Computed values of lattice thermal conductivity at 300 K, minimum direct gap and maximum zone-centre phonon frequency without LO shift: crystals of four elements

The table lists lattice thermal conductivity at 300 K, minimum direct gap and maximum zone-centre phonon frequency without LO shift for 8 crystals of four elements, calculated with r2SCAN in the unnamed code.

| crystal | lattice thermal conductivity at 300 K (W/(m K)) | minimum direct gap (eV) | max. phonon at Γ, no LO shift (cm⁻¹) |
|---|---|---|---|
| TlCd2AgSe4 (I-42m) | 2.21 | 0.174 | 186.14 |
| Ga3In2As2P3 (R3m) | 19.74 | 0.588 | 368.57 |
| MgCd5Te4Se2 (P3m1) | 3.87 | 0.914 | 270.44 |
| Al6SbAs3P2 (P3m1) | 35.65 | 0.947 | 449.08 |
| Ga2In2AsP3 (Pmm2) | 29.41 | 1.015 | 354.44 |
| Al2CuAgTe4 (I-4) | 3.88 | 1.561 | 319.63 |
| Y2Sc2InN5 (C2/m) | 6.12 | 1.595 | 602.11 |
| B3SbAsP (P3m1) | 156.57 | 1.648 | 759.74 |

Of all entries, B3SbAsP has the largest minimum direct gap, 1.648 eV, and TlCd2AgSe4 the smallest minimum direct gap, 0.174 eV. A higher maximum zone-centre phonon frequency without LO shift mostly goes with a larger minimum direct gap in this set. Against the trend, Ga3In2As2P3, although its maximum zone-centre phonon frequency without LO shift (368.57 cm⁻¹) is higher than that of Al2CuAgTe4 (319.63 cm⁻¹), has a minimum direct gap of 0.588 eV, which is smaller than the 1.561 eV of Al2CuAgTe4. Calculations of this kind do not show whether all of these crystals can be made. Some exist only on paper.